Results for crystals of space group P4/mmm: refractive index at 589 nm and refractive index at 193 nm

For 11 crystals of space group P4/mmm, the table shows the refractive index at 589 nm and refractive index at 193 nm. These were obtained from r2SCAN calculations in VASP.

\begin{tabular}{lrr}
\hline
crystal & refractive index at 589 nm & refractive index at 193 nm \\
\hline
Ca2ZrTiO6 & 2.29 & 2.601 \\
SrCaSn2O6 & 1.97 & 2.562 \\
SrCaZr2O6 & 2.10 & 2.548 \\
FeSi2 & 4.03 & 2.421 \\
ZrSnPb2O6 & 2.53 & 2.370 \\
Sr2ZrTiO6 & 2.30 & 2.346 \\
TaFePb2O6 & 2.82 & 2.064 \\
Mn4Al5Co & 2.63 & 2.025 \\
Mn4Al5Ni & 2.63 & 1.857 \\
ZrGe2SnO6 & 3.02 & 1.420 \\
CsCd4AsN2 & 3.19 & 1.381 \\
\hline
\end{tabular}

The table shows an inverse link. A higher refractive index at 589 nm mostly comes with a lower refractive index at 193 nm. Compare FeSi2 with Mn4Al5Ni. The refractive index at 589 nm is higher for FeSi2 (4.03) than for Mn4Al5Ni (2.63). Still, the refractive index at 193 nm of FeSi2 is higher, at 2.421 against 1.857. The refractive index at 589 nm averages 2.12 over the 3 crystals that contain calcium. Over the rest it averages 2.89.